**The substitution energy and maximum gap near the Fermi level of lead-doped crystals**

The table below lists the calculated substitution energy and maximum gap near the Fermi level of 7 lead-doped crystals, obtained with PBEsol in GPAW.

```
crystal,crystal structure,defect,substitution energy (eV),max. gap near the Fermi level (eV)
LiH,R-3m,"Pb-doped, −2.4% biaxial strain in the (111) plane, cell of 32 atoms",4.71,0.24
ScInN2,R-3m,"Pb-doped, −2% biaxial strain in the (0001) plane, cell of 28 atoms",2.72,0.81
InAlN2,I-42d,"Pb-doped, +1.2% biaxial strain in the (001) plane, cell of 32 atoms",2.09,0.89
Ag2BrCl,R-3m,"Pb-doped, cell of 28 atoms",0.04,0.99
AlInO3,R32,"Pb-doped, cell of 40 atoms",2.76,1.25
BiVO4,I4_1/a,"Pb-doped, cell of 24 atoms",1.33,1.62
Sr2GeS4,P2_1/m,"Pb-doped, cell of 28 atoms",3.48,2.02
```

Knowing the substitution energy of a crystal here tells us little about its maximum gap near the Fermi level. The maximum gap near the Fermi level spans from 0.24 eV for Pb-doped LiH up to 2.02 eV for Pb-doped Sr2GeS4.

Here the defects carry no charge, and their energies assume that atoms are exchanged with the pure elements.